**Calculated surface energy and mean nearest-neighbour distance for films with (111) faces**

I calculated the surface energy and mean nearest-neighbour distance of 10 films with (111) faces with MEAM in LAMMPS, and the table below lists the results.

```
crystal,crystal structure,film,surface energy (J/m²),mean nearest-neighbour distance (Å)
Fe3Pt(111),Cu3Au type,10.6 Å,2.32,2.58
Pd(111),fcc,8.9 Å,1.43,2.74
V(111),bcc,12.0 Å,2.72,2.51
Ti(111),fcc,14.2 Å,2.05,2.92
Rh(111),fcc,6.5 Å,2.60,2.69
Cu(111),fcc,8.2 Å,1.17,2.51
Zr(111),fcc,10.3 Å,2.06,3.20
Ag(111),fcc,16.8 Å,0.83,2.86
NiCu2(111),fluorite,9.5 Å,0.94,2.33
Co(111),Fd-3m,9.4 Å,1.86,2.37
```

The mean nearest-neighbour distance ranges from 2.33 Å for NiCu2(111) to 3.20 Å for Zr(111). As far as I can tell, the surface energy and the mean nearest-neighbour distance vary independently in this table.